**A table of maximum atomic spin moment and maximum gap near the Fermi level for point defects in crystals that contain rubidium**

For 8 point defects in crystals that contain rubidium, the maximum atomic spin moment and maximum gap near the Fermi level given below were calculated with r2SCAN in the unnamed code. Before these calculations, the geometries were relaxed with PBEsol.

```
crystal        crystal structure                                                            defect  max. spin moment of an atom (μB)  max. gap near the Fermi level (eV)
Cs3Rb3IBr2Cl3               Cmm2  Cl vacancy (next to 2 Br, 4 Cl, 4 Cs and 4 Rb), cell of 35 atoms                              0.02                                 3.6
RbKAs2F12                    P-1                                        Si-doped, cell of 32 atoms                              0.16                                 6.0
CsRb3H4                    Pm-3m                                  H interstitial, cell of 33 atoms                              0.02                                 1.9
RbKAl2F8                    Cmmm                                        Ge-doped, cell of 24 atoms                              0.24                                 4.2
Cs3RbI2Br2                  R-3m                                      Br vacancy, cell of 31 atoms                              0.02                                 3.6
RbKAlAgF6                  F-43m                                       K vacancy, cell of 39 atoms                              0.18                                 4.2
RbLaS2                      R-3m                                      Rb vacancy, cell of 27 atoms                              0.08                                 3.1
RbBF4                       Cmcm                                        Zn-doped, cell of 36 atoms                              0.27                                 6.4
```

Crystals with a larger maximum gap near the Fermi level tend to have a larger maximum atomic spin moment as well. One departure from this trend concerns the Cl vacancy in Cs3Rb3IBr2Cl3 and the Rb vacancy in RbLaS2. Although the maximum gap near the Fermi level of the Cl vacancy in Cs3Rb3IBr2Cl3 is larger (3.6 eV versus 3.1 eV), its maximum atomic spin moment is smaller (0.02 μB versus 0.08 μB). The 4 crystals that contain fluorine have a mean maximum gap near the Fermi level of 5.2 eV, the others one of 3.0 eV. Zn-doped RbBF4 has the largest maximum gap near the Fermi level in the table, at 6.4 eV, and the H interstitial in CsRb3H4 the smallest, at 1.9 eV.